Crystals of space group Pc that contain oxygen compared by lattice parameter b, Poisson's ratio, Debye temperature and lattice parameter c

The table lists lattice parameter b, Poisson's ratio, Debye temperature and lattice parameter c for 7 crystals of space group Pc that contain oxygen, calculated with SevenNet-l3i5 in SevenNet.

| crystal | b (Å) | Poisson's ratio | elastic Debye temperature (K) | c (Å) |
|---|---|---|---|---|
| Li2AlGaO4 | 5.39 | 0.262 | 576.20 | 8.12 |
| ScTaO4 | 5.10 | 0.263 | 449.71 | 5.28 |
| HfGeO4 | 4.94 | 0.305 | 496.95 | 5.35 |
| ZrGeO4 | 4.99 | 0.309 | 563.97 | 5.40 |
| TiWO4 | 5.07 | 0.313 | 437.80 | 5.20 |
| HfWO4 | 5.19 | 0.351 | 390.61 | 5.36 |
| ZrWO4 | 5.23 | 0.353 | 427.55 | 5.38 |

No crystal in the table exceeds Li2AlGaO4 in Debye temperature (576.20 K), and none falls below HfWO4 (390.61 K). Sorting by Poisson's ratio roughly reverses the order by Debye temperature, with lower Debye temperatures mostly among crystals of higher Poisson's ratio.

The tendency fails for ZrGeO4 compared with ScTaO4. Its Poisson's ratio is higher (0.309 against 0.263), but its Debye temperature is higher (563.97 K against 449.71 K). With almost equal Poisson's ratios, 0.262 for Li2AlGaO4 and 0.263 for ScTaO4, the two crystals still differ clearly in Debye temperature: 576.20 K against 449.71 K. Mean Debye temperature: 418.65 K for the 3 crystals that contain tungsten, 521.71 K for the remaining ones. In the series TiWO4 437.80 K, ZrWO4 427.55 K, HfWO4 390.61 K, where one element moves down its group, the Debye temperature falls at each step.